The table lists 7 point defects in crystals that contain lithium with their change in volume per atom, substitution energy and distance to the site's neighbours. All values come from PET-OMat-S calculations run in UPET.

```
crystal,crystal structure,defect,change in volume (%),substitution energy (eV),mean distance to neighbours (Å)
LiPd2Sn,Heusler,"Au-doped, cell of 32 atoms",1.13,1.052,2.80
LiGdSe2,R-3m,"Zr-doped, cell of 28 atoms",-1.73,1.440,2.74
Li4NiHg2Sn,R3m,"Co-doped, cell of 32 atoms",-0.01,0.716,2.69
LiCl,Immm,"Se-doped, +1.5% biaxial strain in the (110) plane, cell of 54 atoms",1.57,2.981,2.48
Li2TaNbS6,Pmc2_1,"W-doped, cell of 40 atoms",-0.56,1.679,2.43
LiZn3SbO6,R-3c,"Pt-doped, cell of 44 atoms",2.55,5.869,2.39
LiNbO3,R3c,"Ir-doped, cell of 40 atoms",-1.16,7.500,1.99
```

Au-doped LiPd2Sn has the largest distance to the site's neighbours here, 2.80 Å. Ir-doped LiNbO3 has the smallest, 1.99 Å. The substitution energy and the distance to the site's neighbours tend to go opposite ways. A higher substitution energy usually comes with a smaller distance to the site's neighbours. There can be exceptions. Au-doped LiPd2Sn and Co-doped Li4NiHg2Sn break the pattern. The substitution energy of Au-doped LiPd2Sn is higher: 1.052 eV against 0.716 eV. But its distance to the site's neighbours is larger: 2.80 Å against 2.69 Å.

We treat the defects as neutral. Each energy assumes the atoms come from or go to the pure elements.